Density and lattice parameter a in a set of crystals of space group P3m1 that contain sulfur

For this report, the density and lattice parameter a of 16 crystals of space group P3m1 that contain sulfur were calculated with PBEsol+U using VASP 6.6.1, and the results are collected in the following table. It should be said that the mean atomic mass does not come from the calculations but simply from the formula of each crystal.

```
crystal     density (g/cm³)  a (Å)  mean atomic mass (u)
MgZn5S6                 4.0   3.77                  45.3
Zn5PbS6                 5.0   3.77                  60.5
Zn5CdS6                 4.5   3.78                  52.6
Zn5HgS6                 5.1   3.78                  60.0
Zn2SeS                  5.0   3.83                  60.4
ZnPbS2                  5.6   3.83                  84.2
Mg3Zn3SeS5              3.3   3.90                  42.4
ZnCdSeS                 5.2   4.00                  72.2
BeCd3Se2S2              5.0   4.03                  71.0
MgPbS2                  4.4   4.08                  73.9
Mg2SeS                  2.7   4.10                  39.9
Mg3Hg3SeS5              5.1   4.12                  76.2
Cd3SnSe2S2              5.0   4.21                  84.8
Cd2SeS                  5.3   4.22                  84.0
Cd3HgSe2S2              5.9   4.23                  95.0
Hg2SeS                  7.8   4.25                 128.1
```

The lattice parameter a and the mean atomic mass appear to be linked, since a larger lattice parameter a generally comes with a higher mean atomic mass in this set. Not all crystals fit this pattern, as the case of Mg2SeS and Zn5PbS6 shows: the lattice parameter a of Mg2SeS is larger (4.10 Å against 3.77 Å), while its mean atomic mass is lower (39.9 u against 60.5 u). Another case that goes against the trend involves BeCd3Se2S2 and ZnPbS2, where the lattice parameter a of BeCd3Se2S2 (4.03 Å) is larger than that of ZnPbS2 (3.83 Å), while the mean atomic mass of BeCd3Se2S2, at 71.0 u, is lower than that of ZnPbS2, at 84.2 u.